## Results for films with (110) faces: density of states near the Fermi level, mean nearest-neighbour distance and work function

The table lists density of states near the Fermi level, mean nearest-neighbour distance and work function for 7 films with (110) faces, calculated with rev-vdW-DF2 in CP2K 2026.2.

```
crystal        crystal structure                     film  DOS within 0.2 eV of the Fermi level (states/eV per atom)  mean nearest-neighbour distance (Å)  work function (eV)
InP(110)               rock salt                    9.8 Å                                                       0.56                                2.703                4.84
CaHg(110)              CsCl type                   15.8 Å                                                       0.66                                3.242                3.31
TiAl2Ru3(110)                  –  12 Å, Ti at the surface                                                       0.66                                2.558                5.01
AlRu(110)                      –  12 Å, Al at the surface                                                       0.89                                2.559                5.04
W(110)                       bcc                    6.7 Å                                                       0.89                                2.690                5.08
Ti2AlCu(110)                Pmmm                    4.6 Å                                                       1.35                                2.575                4.58
HfPdBi(110)                 I4mm                   14.3 Å                                                       0.67                                2.836                4.16
```

The work function ranges from 3.31 eV for CaHg(110) to 5.08 eV for W(110). As a rule, though not without exceptions, a crystal with a larger work function has a smaller mean nearest-neighbour distance. The comparison between W(110) and TiAl2Ru3(110) breaks the pattern. The work function is 5.08 eV for W(110) and 5.01 eV for TiAl2Ru3(110), but the mean nearest-neighbour distance of W(110), 2.690 Å, is larger than the 2.558 Å found for TiAl2Ru3(110).